## Elastic constant C33, formation energy and Debye temperature in a set of crystals that contain aluminium

All 15 crystals that contain aluminium in the table were run with PBE+D3(BJ) in CP2K, and the columns give elastic constant C33, formation energy and Debye temperature.

| crystal | C33 (GPa) | formation energy (eV/atom) | elastic Debye temperature (K) |
|---|---|---|---|
| Al2GaInO6 (R3) | 308.92 | -2.36 | 674 |
| AlN (wurtzite) | 360.29 | -1.55 | 930 |
| AlInS3 (P6_3/mmc) | 163.91 | -0.88 | 355 |
| Al2PN (P-4m2) | 162.02 | -0.78 | 649 |
| Al3AsP2 (P3m1) | 163.23 | -0.56 | 483 |
| BaAlGe (P-6m2) | 71.21 | -0.49 | 301 |
| Al3As2P (I-4m2) | 116.05 | -0.49 | 431 |
| Al3As2P (P3m1) | 153.56 | -0.47 | 431 |
| AlIn2As3 (P3m1) | 113.45 | -0.24 | 270 |
| Al2SbAs (P-4m2) | 92.16 | -0.24 | 326 |
| AlInSbP (P3m1) | 123.36 | -0.19 | 280 |
| AlInSbAs (P3m1) | 111.82 | -0.16 | 253 |
| Al2GaSb2As (P3m1) | 116.52 | -0.15 | 285 |
| InAlSb2 (P3m1) | 97.89 | -0.05 | 228 |
| AlInBi2 (P3m1) | 78.10 | 0.13 | 165 |

In general, a higher formation energy goes with a lower Debye temperature in this table. Compare Al3AsP2 with AlInS3: Al3AsP2 has the higher formation energy, -0.56 eV/atom against -0.88 eV/atom, while its Debye temperature of 483 K is higher than the 355 K of AlInS3. There is also a mismatch between Al2GaSb2As and AlIn2As3. With -0.15 eV/atom, Al2GaSb2As has a higher formation energy than AlIn2As3 at -0.24 eV/atom, and still the Debye temperature of Al2GaSb2As, 285 K, is higher than the 270 K found for AlIn2As3. Of all entries, AlN shows the highest Debye temperature, 930 K, and AlInBi2 the lowest, 165 K.